Computed change in volume per atom and maximum gap near the Fermi level of selected selenium-doped crystals

Below are the change in volume per atom and maximum gap near the Fermi level of 7 selenium-doped crystals. All values were calculated with HSE06 in the unnamed plane-wave code.

```
crystal	crystal structure	defect	change in volume (%)	max. gap near the Fermi level (eV)
SiO2	P3_221	Se-doped, cell of 27 atoms	6.4	5.51
Y2O3	Ia-3	Se-doped, cell of 40 atoms	2.9	4.39
ZnS	P6_3mc	Se-doped, cell of 48 atoms	0.6	3.22
In2O3	R-3c	Se-doped, cell of 40 atoms	1.5	2.06
Cu2ZnSnS4	I-4	Se-doped, cell of 32 atoms	1.9	1.37
InAs	zinc blende	Se-doped, cell of 32 atoms	0.9	0.72
La3Au3Bi4	I-43d	Se-doped, cell of 40 atoms	-0.5	0.68
```

As a tendency, the maximum gap near the Fermi level increases with the change in volume per atom, so crystals with a larger change in volume per atom mostly show a larger maximum gap near the Fermi level. Compared with Se-doped ZnS, Se-doped Cu2ZnSnS4 has a larger change in volume per atom (1.9 % against 0.6 %) but a smaller maximum gap near the Fermi level (1.37 eV against 3.22 eV), which runs against the trend.